Computed cohesive energies for a set of crystals that contain strontium

For 6 crystals that contain strontium, we report the cohesive energies as obtained from calculations with Hartree-Fock, run in VASP. The crystal structures used here had already been relaxed with HSE06 before these calculations were run. The mean atomic mass listed here follows from the formula and is therefore independent of the calculations.

\begin{tabular}{lrrr}
\hline
crystal & structure & cohesive energy (eV/atom) & mean atomic mass (u) \\
\hline
SrMgO2 & P4/mmm & 3.0 & 36.0 \\
SrO2 & I4/mmm & 2.4 & 39.9 \\
SrCaO2 & P4/mmm & 3.5 & 39.9 \\
BaSrO4 & Cmmm & 2.4 & 48.2 \\
SrO & NiAs type & 3.2 & 51.8 \\
BaSrO2 & P4/mmm & 3.1 & 64.2 \\
\hline
\end{tabular}

There is no evident connection between the mean atomic mass and the cohesive energy of the crystals listed here.